Films that contain lithium and their calculated ionisation energy, electron affinity and minimum direct gap

This table gathers calculated values of the ionisation energy, electron affinity and minimum direct gap for 18 films that contain lithium. All of them come from HSE06 calculations run in VASP. These calculations start from structures relaxed in a preceding step with PBE.

```
crystal             crystal structure                    film  ionisation energy (eV)  electron affinity (eV)  minimum direct gap (eV)
LiGaSe2(11-20)                    R3m                  16.2 Å                    6.12                    4.52                      1.6
Li2Ga2TeSe3(11-20)                  –  8 Å, Te at the surface                    6.27                    4.14                      2.1
Li2Ga2Se3S(11-20)                   –   8 Å, S at the surface                    6.41                    4.05                      2.4
LiP5(100)                      Pna2_1                  10.5 Å                    4.84                    3.55                      1.4
Li2PdH4(101)                   I4/mmm                  11.0 Å                    6.28                    3.44                      3.2
Li2Zn2AsP(11-20)                  R3m                   6.2 Å                    4.64                    3.27                      1.8
LiCdAs(110)              half-Heusler                   4.5 Å                    4.70                    3.04                      1.7
LiScS2(11-20)                    R-3m                   7.4 Å                    6.08                    3.00                      3.1
Li3PSe4(100)                    I-42m                   6.0 Å                    5.83                    2.98                      2.9
Li3LaSbP(11-20)                  P3m1                   8.9 Å                    4.13                    2.79                      1.4
LiCuH2(110)                     I-42d                   9.0 Å                    5.08                    2.24                      3.2
LiMgH3(11-20)                     R3c                   7.4 Å                    6.06                    2.10                      4.3
Li4SeS(11-20)                    R-3m                   6.2 Å                    5.91                    2.04                      3.9
LiAlO2(11-20)                    R-3m                  12.7 Å                    7.03                    1.94                      5.1
Li2ICl(11-20)                    R-3m                  10.0 Å                    6.46                    1.90                      4.6
LiI(10-10)                   wurtzite                   7.9 Å                    7.33                    1.88                      5.4
Li2HIO(001)                      Pnma                   6.6 Å                    6.73                    1.82                      4.9
Li4BrCl3(11-20)                  R-3m                   9.3 Å                    7.20                    1.51                      5.7
```

Among all entries, LiGaSe2(11-20) shows the largest electron affinity and Li4BrCl3(11-20) the smallest electron affinity, with values of 4.52 eV and 1.51 eV respectively. The two properties tend to move in opposite directions: where the electron affinity is larger, the minimum direct gap is usually smaller. A counterexample appears with Li2Ga2Se3S(11-20) and Li3LaSbP(11-20): with 4.05 eV against 2.79 eV, Li2Ga2Se3S(11-20) has the larger electron affinity, and still its minimum direct gap is larger, at 2.4 eV compared with 1.4 eV. Averaged over the 3 crystals that contain gallium, the electron affinity is 4.24 eV. For the rest of the table the mean is 2.50 eV.